**Calculated mean nearest-neighbour distance and ionisation energy of films that contain oxygen**

For 13 films that contain oxygen, the mean nearest-neighbour distance and ionisation energy were calculated with PBE, using GPAW 26.7.0, and are collected in the table below.

\begin{tabular}{lrrrr}
\hline
crystal & crystal structure & film & mean nearest-neighbour distance (Å) & ionisation energy (eV) \\
\hline
SrO(001) & rock salt & 10.4 Å & 2.5184 & 3.6 \\
CaPbO2(100) & Pmma & 7.4 Å & 2.2760 & 3.2 \\
InBiO3(100) & Pnma & 12.2 Å & 2.1686 & 5.8 \\
YBiO3(11-20) & P3m1 & 3.8 Å & 2.1486 & 5.4 \\
MgSn2O3(010) & P2\_1/m & 4.0 Å & 2.0839 & 4.8 \\
GeSnO4(100) & Cmmm & 13.1 Å & 1.9295 & 7.9 \\
Al2CuAgO4(11-20) & P-6m2 & 4.4 Å & 1.8534 & 4.6 \\
Ge5S2O8(001) & – & 9 Å, S at the surface & 1.8171 & 6.9 \\
RbClO3(11-20) & R3m & 9.1 Å & 1.8116 & 6.3 \\
TiSiO4(100) & Cmmm & 9.4 Å & 1.7965 & 7.5 \\
VAlO4(100) & I-4m2 & 5.5 Å & 1.7753 & 7.4 \\
SiGeN2O(010) & Cm & 6.0 Å & 1.7011 & 6.6 \\
NbBO4(110) & I4\_1/amd & 4.4 Å & 1.5875 & 7.8 \\
\hline
\end{tabular}

With 2.5184 Å, the mean nearest-neighbour distance of SrO(001) is the largest in the table. The mean nearest-neighbour distance of NbBO4(110), 1.5875 Å, is the smallest. On the whole, the mean nearest-neighbour distance and the ionisation energy move in opposite directions: where the mean nearest-neighbour distance is larger, the ionisation energy is mostly lower.

Compare GeSnO4(100) with SiGeN2O(010): the mean nearest-neighbour distance is larger for GeSnO4(100) (1.9295 Å) than for SiGeN2O(010) (1.7011 Å), while the ionisation energy of GeSnO4(100) (7.9 eV) is higher than that of SiGeN2O(010) (6.6 eV). This is an exception to the tendency. Compare Al2CuAgO4(11-20) and Ge5S2O8(001). With a mean nearest-neighbour distance of 1.8534 Å and 1.8171 Å, they are almost alike in this respect, yet the ionisation energy is 4.6 eV for Al2CuAgO4(11-20) and 6.9 eV for Ge5S2O8(001).